# Computed effective hole mass, band gap and effective electron mass of crystals of space group Imma

The effective hole mass, band gap and effective electron mass given here for 11 crystals of space group Imma came from r2SCAN calculations run in GPAW. Unlike the other columns, the mean atomic mass came directly from the formula of each crystal.

| crystal | hole mass (mₑ) | mean atomic mass (u) | band gap (eV) | electron mass (mₑ) |
|---|---|---|---|---|
| CsSnI2Br | 0.047 | 117.06 | 0.4 | 0.1 |
| Ca3SiO | 0.104 | 32.86 | 0.4 | 0.1 |
| SiGe2 | 0.129 | 57.78 | 0.6 | 0.2 |
| ZrSnS4 | 0.730 | 56.36 | 0.7 | 0.3 |
| ZnAlInO4 | 1.363 | 38.74 | 2.8 | 0.3 |
| ZnCdSiO4 | 1.052 | 38.55 | 2.3 | 0.3 |
| AlInO3 | 1.516 | 37.96 | 2.5 | 0.3 |
| Si2SnN4 | 0.643 | 32.99 | 2.3 | 0.4 |
| LiBiI4 | 0.779 | 120.59 | 2.0 | 0.4 |
| Hf2GeN4 | 0.579 | 69.38 | 1.3 | 0.4 |
| Ca3SiS | 0.763 | 36.08 | 0.9 | 0.7 |

A larger band gap tended to go with a larger effective hole mass in this table. Not every pair followed it. Si2SnN4 had a larger band gap than Ca3SiS (2.3 eV against 0.9 eV), but an effective hole mass of 0.643 mₑ, which was smaller than the 0.763 mₑ of Ca3SiS. The 4 crystals that contain oxygen had a mean band gap of 2.0 eV, the others one of 1.2 eV.